# Results for films with (110) faces: electron affinity and band gap

We calculated the electron affinity and band gap of 9 films with (110) faces with PBE as implemented in CP2K, and the values are collected in the table. Before the properties were calculated, each structure had been relaxed at the r2SCAN level.

| crystal | crystal structure | film | electron affinity (eV) | band gap (eV) |
|---|---|---|---|---|
| LiF(110) | rock salt | 4.3 Å | 1.08 | 5.7 |
| K2SiF6(110) | Fm-3m | 11.4 Å | 1.40 | 6.9 |
| Rb2SiF6(110) | Fm-3m | 12.2 Å | 1.42 | 6.6 |
| RbBr(110) | rock salt | 12.4 Å | 1.72 | 3.7 |
| Rb2Se(110) | antifluorite | 23.0 Å | 1.78 | 1.5 |
| ZrHfO4(110) | I4_1/a | 7.1 Å | 2.27 | 3.7 |
| SiO2(110) | C222_1 | 4.4 Å | 2.79 | 5.6 |
| Si3Ge(110) | Cmcm | 6.3 Å, H-capped | 3.32 | 1.5 |
| InAgS2(110) | I-42d | 4.2 Å | 3.98 | 2.1 |

The electron affinity tended to be smaller where the band gap was larger, with some exceptions. An exception was SiO2(110), whose band gap of 5.6 eV exceeded the 1.5 eV of Rb2Se(110), while its electron affinity of 2.79 eV was larger than the 1.78 eV of Rb2Se(110). Grouping the crystals showed that the 3 that contain fluorine had an average band gap of 6.4 eV, while the remaining ones had an average of 3.0 eV.